We calculated formation energy, volume per atom and density for 6 crystals that contain phosphorus with SevenNet-l3i5, running SevenNet 0.13.0. The values follow.

```
crystal           formation energy (eV/atom)  volume per atom (Å³)  density (g/cm³)
GaInSbP (Pmm2)                       −0.1957                 27.98            5.003
Ga4In2As5P (Pm)                      −0.3125                 25.11            5.037
ZnSiAsP (R3m)                        −0.0186                 20.92            3.957
ZrCuP (P-62m)                        −0.8458                 15.16            6.780
Mn3Ni3BiP2 (P-6)                     −0.2834                 13.44            8.401
TaBi2PO8 (Cm)                        −1.8406                 12.55            8.357
```

- Density ranges from 3.957 g/cm³ for ZnSiAsP to 8.401 g/cm³ for Mn3Ni3BiP2.
- Broadly, density falls as volume per atom rises.
- The tendency fails for GaInSbP and ZnSiAsP: volume per atom 27.98 Å³ against 20.92 Å³, density 5.003 g/cm³ against 3.957 g/cm³. The crystal with the larger volume per atom, GaInSbP, has the higher density.
- The higher density of GaInSbP compared with ZnSiAsP, despite its larger volume per atom, comes from heavier atoms: a mean atomic mass of 84 u against 50 u.